The table lists the gap between filled and empty levels and maximum atomic spin moment of 11 point defects in crystals that contain zirconium. All values were calculated with PBE in the unnamed plane-wave code.

```
crystal    crystal structure                                      defect  gap between filled and empty levels (eV)  max. spin moment of an atom (μB)
Zr2N2O                P2_1/m  Zr vacancy (4-fold site), cell of 39 atoms                                     0.000                              0.56
ZrZnF6                 Fm-3m                Zr vacancy, cell of 31 atoms                                     0.000                              0.40
ZrHfO4                  C2/m                                      25% Sb                                     0.116                              0.15
ZrCoBi          half-Heusler         Bi-on-Zr antisite, cell of 48 atoms                                     0.044                              0.22
ZrRuO4                  Cmmm                  Nb-doped, cell of 24 atoms                                     0.000                              1.01
Zr3TiO8                I-42m           Li interstitial, cell of 25 atoms                                     0.000                              0.44
ZrHf3O8                   P1                   P-doped, cell of 24 atoms                                     0.572                              0.36
ZrTiPb2O6               P4mm                  In-doped, cell of 30 atoms                                     0.323                              0.17
ZrSi2N4                   Pm                                     6.25% O                                     0.519                              0.12
BaZrO3                I4/mcm                  La-doped, cell of 30 atoms                                     0.000                              0.18
Ba2ZrSnO6              Fm-3m                   N-doped, cell of 40 atoms                                     0.000                              0.56
```

- The maximum atomic spin moment and the gap between filled and empty levels tend to move in opposite directions. A larger maximum atomic spin moment mostly goes with a smaller gap between filled and empty levels.
- One exception is P-doped ZrHf3O8. It has a larger maximum atomic spin moment than ZrHfO4 with 25% Sb (0.36 μB against 0.15 μB), but a larger gap between filled and empty levels (0.572 eV against 0.116 eV).
- The maximum atomic spin moment is largest for Nb-doped ZrRuO4 (1.01 μB) and smallest for ZrSi2N4 with 6.25% O (0.12 μB).